## Crystals that contain oxygen: volume per atom and density

For 12 crystals that contain oxygen we calculated the volume per atom and density with PBE, running the unnamed code, and the results are summarised below. The mean atomic mass follows from the formula alone and needs no calculation.

| crystal | structure | volume per atom (Å³) | density (g/cm³) | mean atomic mass (u) |
|---|---|---|---|---|
| Pb2O | I4_1/amd | 22.69 | 10.50 | 143.5 |
| HfO2 | P2_1/m | 11.90 | 9.79 | 70.2 |
| SnO2 | P2_1/c | 12.58 | 6.63 | 50.2 |
| AsO | P4/mmm | 15.25 | 4.95 | 45.5 |
| YOF | R-3m | 13.41 | 5.11 | 41.3 |
| SrTiO3 | Amm2 | 12.20 | 5.00 | 36.7 |
| CaO | Fddd | 23.77 | 1.96 | 28.0 |
| Si5O | P-62m | 16.52 | 2.62 | 26.1 |
| Si3O2 | P-3m1 | 15.83 | 2.44 | 23.3 |
| Mg3O | Cu3Au type | 17.49 | 2.11 | 22.2 |
| ZnBe2O3 | Cmc2_1 | 8.44 | 4.31 | 21.9 |
| SiO2 | Cmc2_1 | 8.32 | 4.00 | 20.0 |

In most cases a crystal with a higher mean atomic mass also has a higher density. One exception is CaO, whose mean atomic mass of 28.0 u is higher than the 21.9 u of ZnBe2O3, whilst its density, 1.96 g/cm³, is lower than 4.31 g/cm³. The lower density of CaO comes from the room its atoms occupy, 23.77 Å³ per atom against 8.44 Å³ for ZnBe2O3, which outweighs their greater mass.